The table below lists the calculated Debye temperature, density and shear modulus of 9 crystals of space group P3m1, obtained with PET-OMat-S in UPET 0.3.1.

```
crystal       elastic Debye temperature (K)  density (g/cm³)  shear modulus (GPa)
VW2CN2                                610.7           12.739                  201
Nb4CN3                                574.4            7.788                  117
NbCr2Al2MoC2                          591.2            6.053                  106
HfNbMo2C2                             420.3            9.778                   89
CuAgIr                                296.8           13.754                   65
AlIn2P3                               341.6            3.956                   35
MgZn3Se4                              260.3            4.554                   23
Mg3Cd3TeS5                            238.7            3.703                   17
CdSnTeSe                              128.8            5.121                    8
```

Broadly, crystals with a higher shear modulus also tend to have a higher density. Not every crystal follows this pattern. Compare Nb4CN3 and CuAgIr, whose shear modulus values are 117 GPa and 65 GPa, respectively. Although the shear modulus of Nb4CN3 is higher, its density (7.788 g/cm³) is lower than that of CuAgIr (13.754 g/cm³).